Calculated effective electron mass, formation energy and lattice parameter c of crystals of space group P3

Calculations with LDA, carried out in VASP, provide the effective electron mass, formation energy and lattice parameter c of the 7 crystals of space group P3 listed below.

| crystal | electron mass (mₑ) | formation energy (eV/atom) | c (Å) |
|---|---|---|---|
| Si3SnO8 | 0.729 | -2.723 | 8.989 |
| Tl2SnBiAsS6 | 0.550 | -0.383 | 7.248 |
| K2SnBiAsS6 | 0.650 | -0.718 | 7.247 |
| Mg6Te4SeS | 0.198 | -1.000 | 7.079 |
| Zn6Te4SeS | 0.111 | -0.485 | 6.754 |
| Na2SnBiAsS6 | 0.471 | -0.645 | 6.689 |
| Li2SnBiAsS6 | 0.389 | -0.649 | 6.186 |

Of the crystals in the table, Si3SnO8 has the largest effective electron mass, at 0.729 mₑ, and Zn6Te4SeS has the smallest, at 0.111 mₑ. A tendency is apparent: where the lattice parameter c is larger, the effective electron mass is usually larger as well. The tendency is not followed by Mg6Te4SeS and Na2SnBiAsS6. Here Mg6Te4SeS has the larger lattice parameter c, 7.079 Å compared with 6.689 Å, while its effective electron mass of 0.198 mₑ is smaller than the value of 0.471 mₑ for Na2SnBiAsS6. Zn6Te4SeS and Na2SnBiAsS6 have almost equal lattice parameters c, 6.754 Å and 6.689 Å. Their effective electron masses, however, are clearly different: 0.111 mₑ and 0.471 mₑ. Where only one element changes, moving down a group of the periodic table, the effective electron mass rises at each step: Li2SnBiAsS6 0.389 mₑ, Na2SnBiAsS6 0.471 mₑ, K2SnBiAsS6 0.650 mₑ.